## The formation energy and density of states near the Fermi level of crystals of space group I4mm

The formation energy and density of states near the Fermi level of 10 crystals of space group I4mm were calculated with PBEsol by means of VASP 6.6.1. The values are reported in the table below.

| crystal | formation energy (eV/atom) | DOS within 0.2 eV of the Fermi level (states/eV per atom) |
|---|---|---|
| SnP | -0.0683 | 0.2 |
| Ta2VSiC2 | -0.3448 | 0.4 |
| ErMn2AlAs | -0.3654 | 3.6 |
| Ni6SiSe2 | -0.3867 | 0.6 |
| MoSiGe | -0.3954 | 0.1 |
| MgGa3Pt | -0.4157 | 0.3 |
| LuMn2AlAs | -0.4319 | 0.6 |
| TiTa2SiC2 | -0.4481 | 0.3 |
| CoNiIrSi6 | -0.5463 | 0.3 |
| Nb2AlCN2 | -0.9739 | 0.3 |

- The values of the formation energy are scattered without apparent order when they are set against the density of states near the Fermi level.
- Of all entries, the density of states near the Fermi level of ErMn2AlAs is the highest, with 3.6 states/eV per atom. The density of states near the Fermi level of MoSiGe is the lowest, with 0.1 states/eV per atom.
- Averaged over the 3 crystals that contain aluminium, the density of states near the Fermi level amounts to 1.5 states/eV per atom. For the rest of the table the corresponding mean is 0.3 states/eV per atom.